# Table of maximum shift of a host atom and outward shift of the neighbours for silicon vacancies

MACE calculations at the MACE-MPA-0 level gave the maximum shift of a host atom and outward shift of the neighbours of the 18 silicon vacancies listed here.

\begin{tabular}{lrrrr}
\hline
crystal & crystal structure & defect & max. shift of a host atom (Å) & mean outward shift of neighbours (Å) \\
\hline
WMoSi2C4 & P3m1 & Si vacancy (site 2 of 2), cell of 31 atoms & 0.5 & 0.238 \\
TiSi4C5 & P3m1 & Si vacancy (site 1 of 4), cell of 39 atoms & 1.2 & 0.222 \\
Si3N4 & I-43d & Si vacancy, cell of 27 atoms & 0.2 & 0.183 \\
Zn2SiO4 & I-42d & Si vacancy, cell of 27 atoms & 0.3 & 0.158 \\
Si2GeSnO8 & Cmm2 & Si vacancy (site 1 of 2), cell of 23 atoms & 0.2 & 0.100 \\
CoNi3Si8 & Pmmm & Si vacancy (next to 1 Co and 3 Ni), cell of 23 atoms & 0.1 & 0.068 \\
Ni3Si & Cu3Au type & Si vacancy, cell of 31 atoms & 0.0 & -0.001 \\
VNiSi & half-Heusler & Si vacancy, cell of 23 atoms & 0.0 & -0.016 \\
TiTaSi4 & F222 & Si vacancy (next to 9 Si, 2 Ta and 3 Ti), cell of 35 atoms & 0.1 & -0.024 \\
HfSiS & P4/nmm & Si vacancy, −1\% biaxial strain in the (001) plane, cell of 23 atoms & 0.1 & -0.026 \\
Co3PdSi8 & Cmmm & Si vacancy (next to 4 Co and 6 Si), cell of 23 atoms & 0.2 & -0.030 \\
NiPtSi2 & P4mm & Si vacancy (next to 2 Ni, 4 Pt and 4 Si), cell of 31 atoms & 0.2 & -0.047 \\
Si7Sn & Pmm2 & Si vacancy (site 3 of 5), cell of 31 atoms & 0.2 & -0.165 \\
Si11Ge & P3m1 & Si vacancy (site 3 of 11), cell of 47 atoms & 0.4 & -0.226 \\
YTaSi2O8 & I-4m2 & Si vacancy (site 1 of 2), cell of 35 atoms & 0.6 & -0.235 \\
Si14GeSn & P-42m & Si vacancy (site 1 of 5), cell of 31 atoms & 0.6 & -0.253 \\
Si13Ge3 & Cm & Si vacancy (site 2 of 13), cell of 31 atoms & 0.5 & -0.259 \\
Si11Sn & R3 & Si vacancy (site 6 of 7), cell of 47 atoms & 0.4 & -0.306 \\
\hline
\end{tabular}

Outward shift of the neighbours and maximum shift of a host atom show no clear relation in this table. The outward shift of the neighbours is largest for the Si vacancy in WMoSi2C4 (0.238 Å) and smallest for the Si vacancy in Si11Sn (-0.306 Å).